## Comparing crystals that contain indium by mean nearest-neighbour distance, density and effective hole mass

For each of 9 crystals that contain indium, the table gives the mean nearest-neighbour distance, density and effective hole mass, computed with vdW-DF-C09 using the SIESTA code.

| crystal | mean nearest-neighbour distance (Å) | density (g/cm³) | hole mass (mₑ) |
|---|---|---|---|
| InP (zinc blende) | 2.56 | 4.66 | 0.10 |
| GaIn4P5 (I-4) | 2.48 | 4.56 | 0.13 |
| Ga7InAs3P5 (Cm) | 2.41 | 4.57 | 0.14 |
| In2SeS (P-6m2) | 2.61 | 5.09 | 0.14 |
| InBiTeSe2 (R3m) | 2.90 | 6.99 | 0.30 |
| Al7InAs3P5 (Cm) | 2.41 | 3.17 | 0.30 |
| Sc2GaInO6 (P-3m1) | 2.07 | 5.00 | 0.64 |
| Al2GaInO6 (P-3m1) | 1.93 | 5.32 | 1.40 |
| Al2GaInO6 (Cm) | 1.87 | 5.10 | 2.32 |

A larger mean nearest-neighbour distance tends to go with a smaller effective hole mass in this table. The comparison of InBiTeSe2 with GaIn4P5 goes against the trend. With 2.90 Å to 2.48 Å, InBiTeSe2 has the larger mean nearest-neighbour distance, but with 0.30 mₑ to 0.13 mₑ, its effective hole mass is the larger of the two. The effective hole mass spans the range from 0.10 mₑ for InP to 2.32 mₑ for Al2GaInO6 (Cm).